**Crystals that contain mercury: formation energy and Debye temperature**

For 10 crystals that contain mercury, I give the formation energy and Debye temperature below. These are calculated values, obtained with PET-MAD-S 1.6 as implemented in UPET.

```
crystal              formation energy (eV/atom)  elastic Debye temperature (K)
Hg3SnTe2Se2 (Pmmm)                        -0.16                          157.5
HgSe (wurtzite)                           -0.26                          144.1
HgPdP4 (Pc)                               -0.09                          262.3
MgZn3HgTe5 (R3m)                          -0.60                          193.4
Na2HgSnTe2S2 (Fmm2)                       -0.66                          130.2
Cu2HgSiSe3S (Cm)                          -0.39                          247.2
Hg4SeS3 (P-43m)                           -0.23                          143.9
Be5HgTe6 (Cm)                             -0.41                          266.1
Cs4Hg2TeS3 (Pm)                           -1.02                           86.8
CaHgF4 (P4/nmm)                           -2.95                          306.2
```

HgPdP4 has the highest formation energy here (-0.09 eV/atom), while CaHgF4 has the lowest (-2.95 eV/atom). I find no clear link between the formation energy and the Debye temperature for these crystals.